**The electron affinity, minimum direct gap and ionisation energy of films with (110) faces that contain oxygen**

I ran SCAN calculations in VASP for 6 films with (110) faces that contain oxygen, and the table gives the electron affinity, minimum direct gap and ionisation energy that came out of them. For the structures themselves I relied on a prior relaxation with PBEsol.

```
crystal         crystal structure    film  electron affinity (eV)  minimum direct gap (eV)  ionisation energy (eV)
SnO2(110)                  rutile  10.1 Å                   6.530                     1.13                    7.60
Na2ZnGeO4(110)             C222_1  10.9 Å                   2.583                     3.18                    5.76
MgWO4(110)               I4_1/amd   4.8 Å                   3.754                     3.99                    7.74
ZnBeO2(110)                 I-42d   9.0 Å                   3.393                     3.37                    6.63
HfTiO4(110)                I4_1md   7.1 Å                   5.088                     2.98                    7.98
SiGeO4(110)                I4_1md   6.5 Å                   5.378                     3.55                    8.93
```

The largest electron affinity in the table belongs to SnO2(110), at 6.530 eV, and the smallest to Na2ZnGeO4(110), at 2.583 eV. A higher ionisation energy usually goes with a larger electron affinity here. The tendency does not hold for HfTiO4(110) and SnO2(110). The ionisation energy of HfTiO4(110) is 7.98 eV and that of SnO2(110) is 7.60 eV, but the electron affinity of HfTiO4(110), 5.088 eV, is smaller than the 6.530 eV of SnO2(110).